Calculation setup: CHGNet 0.3.0, code the chgnet package. The table gives volume per atom, maximum zone-centre phonon frequency without LO shift and density for 10 crystals that contain germanium. Note on the mass column: it is determined by the formula and involves no calculation.

```
crystal,structure,volume per atom (Å³),mean atomic mass (u),"max. phonon at Γ, no LO shift (cm⁻¹)",density (g/cm³)
GeSnO4,Cmmm,11.2,42.56,734.45,6.328
WGeO5,Pmma,11.4,48.07,746.53,7.009
ZrGeO4,Pmn2_1,11.5,37.98,751.11,5.484
MnNi2Ge,Heusler,12.1,61.24,96.19,8.377
Si7Ge,R3,19.4,33.65,355.09,2.888
Si7Ge,I-42m,20.8,33.65,410.21,2.686
SiGe,P2_1/m,22.1,50.36,435.26,3.792
Si3Ge5,P-43m,22.6,55.93,213.22,4.111
Si3Ge4Sn,Amm2,23.8,61.69,270.94,4.297
GeTe,R3m,27.2,100.11,46.56,6.122
```

Volume per atom and maximum zone-centre phonon frequency without LO shift run against each other here: a larger volume per atom mostly comes with a lower maximum zone-centre phonon frequency without LO shift. SiGe goes against this: its volume per atom is larger than that of MnNi2Ge (22.1 Å³ against 12.1 Å³), yet its maximum zone-centre phonon frequency without LO shift is higher (435.26 cm⁻¹ against 96.19 cm⁻¹). The maximum zone-centre phonon frequency without LO shift of ZrGeO4 is the highest in the set (751.11 cm⁻¹), and that of GeTe is the lowest (46.56 cm⁻¹). 3 of the crystals contain oxygen. Their mean maximum zone-centre phonon frequency without LO shift is 744.03 cm⁻¹, compared with 261.07 cm⁻¹ for the rest.